## Crystals that contain germanium compared by densities of states near the Fermi level

Below are densities of states near the Fermi level of 17 crystals that contain germanium. None of the values is measured. They were computed in VASP with PBEsol. Before these calculations, each structure was relaxed with LDA. Mean atomic mass is derived from the formula. It is not an output of the calculations.

| crystal | structure | DOS within 0.2 eV of the Fermi level (states/eV per atom) | mean atomic mass (u) |
|---|---|---|---|
| PtGe | Pnma | 0.24 | 133.86 |
| GeSnPb2C2 | P3m1 | 0.40 | 104.96 |
| Ta2GeSnC2 | P3m1 | 0.52 | 96.21 |
| GeSn | NiAs type | 0.51 | 95.67 |
| Hf2GeSnC2 | P3m1 | 0.32 | 95.39 |
| WSiGe | Cm | 0.13 | 94.85 |
| In2GeS | R3m | 0.21 | 83.58 |
| NiGe | P6/mmm | 0.59 | 65.66 |
| TiGe2 | Fddd | 0.34 | 64.38 |
| Ge3C | R3m | 0.16 | 57.48 |
| Si2Ge2SnC | Imm2 | 0.03 | 55.36 |
| CoNiSiGe | Pmc2_1 | 0.35 | 54.59 |
| V2GeSnC2 | P3m1 | 0.89 | 52.87 |
| Si2Ge3C | Imm2 | 0.07 | 47.68 |
| Ti4Si3Ge | Cmmm | 0.56 | 43.54 |
| Cu2GeSnO6 | R3 | 0.57 | 41.44 |
| Al4GeC2 | R3m | 0.26 | 29.23 |

For density of states near the Fermi level, V2GeSnC2 leads with 0.89 states/eV per atom. Si2Ge2SnC comes last with 0.03 states/eV per atom. Knowing the mean atomic mass of a crystal here says little about its density of states near the Fermi level. Ta2GeSnC2 and WSiGe match closely in mean atomic mass (96.21 u, 94.85 u). They part clearly in density of states near the Fermi level (0.52 states/eV per atom, 0.13 states/eV per atom).